### Maximum atomic spin moment and maximum gap near the Fermi level of point defects in crystals that contain sulfur

The following data cover 17 point defects in crystals that contain sulfur. For each crystal they give the maximum atomic spin moment and maximum gap near the Fermi level, calculated with HSE06 in VASP 6.6.1. The atomic positions and cell shapes had been optimised with PBE in advance.

| crystal | crystal structure | defect | max. spin moment of an atom (μB) | max. gap near the Fermi level (eV) |
|---|---|---|---|---|
| Pb2TeS | R-3m | C-doped, −1.5% biaxial strain in the (0001) plane, cell of 28 atoms | 0.000 | 0.66 |
| GeSeS | – | S vacancy, sheet, cell of 35 atoms | 0.000 | 0.51 |
| HfS2 | – | I-doped, sheet, cell of 36 atoms | 0.059 | 1.78 |
| KBiS2 | R-3m | Cl-doped, cell of 28 atoms | 0.070 | 1.66 |
| GeS | – | As-doped, sheet, cell of 32 atoms | 0.135 | 1.22 |
| Sn3Se4S2 | – | Bi-doped, sheet, cell of 27 atoms | 0.159 | 1.06 |
| SiSeS | – | Bi-doped, sheet, cell of 36 atoms | 0.165 | 0.82 |
| TiSn2S6 | – | Sb-doped, sheet, cell of 27 atoms | 0.175 | 0.54 |
| GaS | – | Ga-on-S antisite, sheet, cell of 36 atoms | 0.185 | 0.99 |
| Zn3SeS2 | Cm | P-doped, cell of 36 atoms | 0.209 | 1.97 |
| InS | – | 12.5% Sb, sheet | 0.259 | 1.62 |
| MgCd2Se2S | Imm2 | As-doped, −1.2% biaxial strain in the (001) plane, cell of 30 atoms | 0.261 | 1.16 |
| Al2SeS | – | Sb-doped, sheet, cell of 36 atoms | 0.280 | 1.17 |
| ZnBeS2 | P3m1 | Be-on-S antisite (next to 3 Be and 1 Zn), −3% biaxial strain in the (0001) plane, cell of 36 atoms | 0.413 | 0.93 |
| Ba4In2Te2S5 | P4/mbm | In vacancy, cell of 25 atoms | 0.431 | 1.26 |
| Cr4AlCuS8 | F-43m | S vacancy (next to 3 Cr and 1 Cu), cell of 27 atoms | 3.605 | 0.74 |
| ZnCdHgS3 | P3m1 | Mn-doped, +2% biaxial strain in the (0001) plane, cell of 24 atoms | 4.479 | 1.43 |

Of the crystals listed, P-doped Zn3SeS2 has the largest maximum gap near the Fermi level, at 1.97 eV. The smallest maximum gap near the Fermi level belongs to the S vacancy in GeSeS, at 0.51 eV. Within this table, the maximum gap near the Fermi level and the maximum atomic spin moment show no evident correlation.